This table covers 8 selenium-doped crystals. It shows substitution energy and change in volume per atom. These were computed with PET-MAD-S 1.6, using UPET.

```
crystal	crystal structure	defect	substitution energy (eV)	change in volume (%)
TaCd2SbAs4	Pmm2	Se-doped, cell of 32 atoms	-0.8	-1.492
Al2GaSb3	Imm2	Se-doped, cell of 30 atoms	-0.5	-1.029
InAlSb2	P-4m2	Se-doped, cell of 32 atoms	-0.6	-0.902
InBP2	R3m	Se-doped, cell of 28 atoms	-0.1	0.808
Cu4BrCl3	P3m1	Se-doped, cell of 32 atoms	0.7	1.086
GaB2P3	P3m1	Se-doped, cell of 24 atoms	0.3	1.168
CuCSN	R3m	Se-doped, cell of 32 atoms	0.6	1.660
NbB	Cmcm	Se-doped, cell of 28 atoms	3.0	2.906
```

The change in volume per atom ranges from -1.492 % for Se-doped TaCd2SbAs4 to 2.906 % for Se-doped NbB. Compare substitution energy and change in volume per atom. In most cases, the crystal with the higher substitution energy also has the larger change in volume per atom. Se-doped Al2GaSb3 and Se-doped InAlSb2 are one exception. The substitution energy of Se-doped Al2GaSb3 is higher (-0.5 eV against -0.6 eV). But its change in volume per atom is smaller (-1.029 % against -0.902 %). Split the table in two. The 3 crystals that contain antimony have a mean change in volume per atom of -1.141 %. The rest have a mean of 1.526 %.

We treat neutral defects only. Atoms are exchanged with the pure elements.